Listed below are 10 point defects in crystals that contain sulfur together with their outward shift of the neighbours and gap between filled and empty levels, as calculated in the unnamed plane-wave code at the PBE+D3(BJ) level.

| crystal | crystal structure | defect | mean outward shift of neighbours (Å) | gap between filled and empty levels (eV) |
|---|---|---|---|---|
| Sb2SeSI2 | P2_1/m | Se vacancy, cell of 23 atoms | -0.20 | 1.3 |
| TiSnS4 | P-3m1 | Ti vacancy, cell of 23 atoms | 0.05 | 1.0 |
| Zr2Sn2Se5S3 | Cm | Zr vacancy (next to 2 S and 4 Se), cell of 23 atoms | -0.16 | 0.7 |
| WMo3SeS7 | P3m1 | Mo-on-W antisite, cell of 48 atoms | 0.00 | 0.6 |
| W3MoS8 | Pmm2 | S vacancy (site 4 of 4), cell of 23 atoms | -0.04 | 0.4 |
| ZrSeS | P3m1 | S-on-Se antisite (site 1 of 3), cell of 36 atoms | -0.03 | 0.2 |
| AsPS3 | P2_1/c | P vacancy, cell of 39 atoms | -0.20 | 0.2 |
| WMoS4 | P-3m1 | S-on-W antisite, cell of 48 atoms | 0.02 | 0.1 |
| WMoSe2S2 | P3m1 | S vacancy (site 1 of 4), cell of 35 atoms | 0.01 | 0.1 |
| MoSeS | P-6m2 | Mo vacancy (next to 6 Se), cell of 23 atoms | -0.09 | 0.0 |

In this table there is no clear relation between the gap between filled and empty levels and the outward shift of the neighbours. The mean outward shift of the neighbours is 0.00 Å among the 4 crystals that contain tungsten and -0.11 Å among those that do not.